Calculated minimum direct gap, mean nearest-neighbour distance, density and formation energy are given for 8 crystals of space group R-3 that contain oxygen. The calculations used LDA and were run in VASP.

\begin{tabular}{lrrrr}
\hline
crystal & minimum direct gap (eV) & mean nearest-neighbour distance (Å) & density (g/cm³) & formation energy (eV/atom) \\
\hline
LiNbO3 & 3.93 & 1.9243 & 4.63 & -2.915 \\
Li2NbBiO6 & 1.89 & 1.9398 & 6.28 & -2.237 \\
AlAuC2O6 & 1.54 & 1.4616 & 5.74 & -1.719 \\
Sr2TaBiO6 & 2.23 & 2.1097 & 7.64 & -2.918 \\
AlCuC2O6 & 1.24 & 1.4374 & 4.06 & -1.893 \\
TaPb2BiO6 & 1.90 & 2.1256 & 10.31 & -2.095 \\
La2O3 & 3.66 & 2.3553 & 6.01 & -3.677 \\
Ba6Na2TaBiO12 & 2.40 & 2.2399 & 6.70 & -2.737 \\
\hline
\end{tabular}

The largest minimum direct gap in the table belongs to LiNbO3 (3.93 eV), the smallest to AlCuC2O6 (1.24 eV). There is a tendency for the minimum direct gap to be smaller in crystals whose formation energy is higher, with some exceptions. A counterexample is LiNbO3 against Sr2TaBiO6: its formation energy is higher (-2.915 eV/atom against -2.918 eV/atom), but its minimum direct gap of 3.93 eV is larger than the 2.23 eV of Sr2TaBiO6.

With LDA, calculated volumes are typically slightly too small, and the densities correspondingly slightly too high.